### Calculated band gap, surface energy, work function and density of states near the Fermi level of films that contain zinc

Using VASP 6.6.1, the band gap, surface energy, work function and density of states near the Fermi level were calculated at the PBE level for 10 films that contain zinc, and the values are summarised in the following table.

```json
[
  {"crystal": "MnZnPd4(010)", "crystal structure": "P2_1/m", "film": "6.2 Å", "band gap (eV)": 0.00, "surface energy (J/m²)": 1.39, "work function (eV)": 4.65, "DOS within 0.2 eV of the Fermi level (states/eV per atom)": 0.4},
  {"crystal": "Zn2GaNi3(110)", "crystal structure": "P4/mmm", "film": "3.9 Å", "band gap (eV)": 0.00, "surface energy (J/m²)": 1.38, "work function (eV)": 4.47, "DOS within 0.2 eV of the Fermi level (states/eV per atom)": 0.7},
  {"crystal": "MnZn3(111)", "crystal structure": "Cu3Au type", "film": "8.8 Å", "band gap (eV)": 0.00, "surface energy (J/m²)": 1.03, "work function (eV)": 4.37, "DOS within 0.2 eV of the Fermi level (states/eV per atom)": 0.6},
  {"crystal": "Ti2Zn(110)", "crystal structure": "I4/mmm", "film": "4.3 Å", "band gap (eV)": 0.00, "surface energy (J/m²)": 1.77, "work function (eV)": 4.13, "DOS within 0.2 eV of the Fermi level (states/eV per atom)": 1.9},
  {"crystal": "ZnGa8Pt(010)", "crystal structure": "C222", "film": "5.8 Å", "band gap (eV)": 0.00, "surface energy (J/m²)": 0.57, "work function (eV)": 4.02, "DOS within 0.2 eV of the Fermi level (states/eV per atom)": 0.4},
  {"crystal": "ZnPb(110)", "crystal structure": "CsCl type", "film": "15.5 Å", "band gap (eV)": 0.00, "surface energy (J/m²)": 0.32, "work function (eV)": 3.97, "DOS within 0.2 eV of the Fermi level (states/eV per atom)": 0.5},
  {"crystal": "SrZnAlSi2(11-20)", "crystal structure": "P3m1", "film": "8.3 Å", "band gap (eV)": 0.00, "surface energy (J/m²)": 0.78, "work function (eV)": 3.96, "DOS within 0.2 eV of the Fermi level (states/eV per atom)": 0.6},
  {"crystal": "Mg4ZnPd(100)", "crystal structure": "C2/m", "film": "5.0 Å", "band gap (eV)": 0.00, "surface energy (J/m²)": 0.71, "work function (eV)": 3.53, "DOS within 0.2 eV of the Fermi level (states/eV per atom)": 0.5},
  {"crystal": "Li2MgZnAg4(10-10)", "crystal structure": "R-3m", "film": "3.9 Å", "band gap (eV)": 0.00, "surface energy (J/m²)": 0.80, "work function (eV)": 3.48, "DOS within 0.2 eV of the Fermi level (states/eV per atom)": 0.3},
  {"crystal": "Li2Zn(11-20)", "crystal structure": "R3m", "film": "10.0 Å", "band gap (eV)": 0.00, "surface energy (J/m²)": 0.41, "work function (eV)": 2.82, "DOS within 0.2 eV of the Fermi level (states/eV per atom)": 0.4}
]
```

The surface energy and the work function broadly increase together across the table. Li2MgZnAg4(10-10) and ZnGa8Pt(010) depart from this pattern: with 0.80 J/m² against 0.57 J/m², Li2MgZnAg4(10-10) has the higher surface energy, yet its work function of 3.48 eV is smaller than the 4.02 eV found for ZnGa8Pt(010).